# Calculated lattice parameter a, elastic constant C33 and elastic constant C11 of crystals of space group P-3m1 that contain arsenic

This table collects calculated lattice parameter a, elastic constant C33 and elastic constant C11 for 16 crystals of space group P-3m1 that contain arsenic, obtained with PBEsol in VASP 6.6.1.

```
crystal,a (Å),C33 (GPa),C11 (GPa)
BaPb2As2,5.17,38,56.37
SrCa2As2,4.79,44,71.98
BaCd2As2,4.51,85,99.18
BaCaLi2As2,4.51,67,94.37
CaMg2SbAs,4.49,78,90.54
BaMg2As2,4.46,92,92.99
SrCd2As2,4.44,84,105.71
SrMg2As2,4.40,89,101.87
CaCd2As2,4.38,87,110.00
CaMg2As2,4.34,88,107.60
Mg3As2,4.26,94,101.77
Mg3AsP,4.20,99,108.63
SrZn2As2,4.19,108,123.52
CaZn2As2,4.13,111,133.37
AlIn2As3,3.92,96,109.24
CaBe2As2,3.85,147,162.56
```

Most crystals with a larger lattice parameter a show a lower elastic constant C11, although the pattern is not strict. Compare BaCd2As2 and BaMg2As2: the lattice parameter a is 4.51 Å for BaCd2As2 and 4.46 Å for BaMg2As2, yet the elastic constant C11 of BaCd2As2, 99.18 GPa, is higher than that of BaMg2As2, 92.99 GPa. Of all entries, CaBe2As2 has the highest elastic constant C11, 162.56 GPa, and BaPb2As2 the lowest, 56.37 GPa.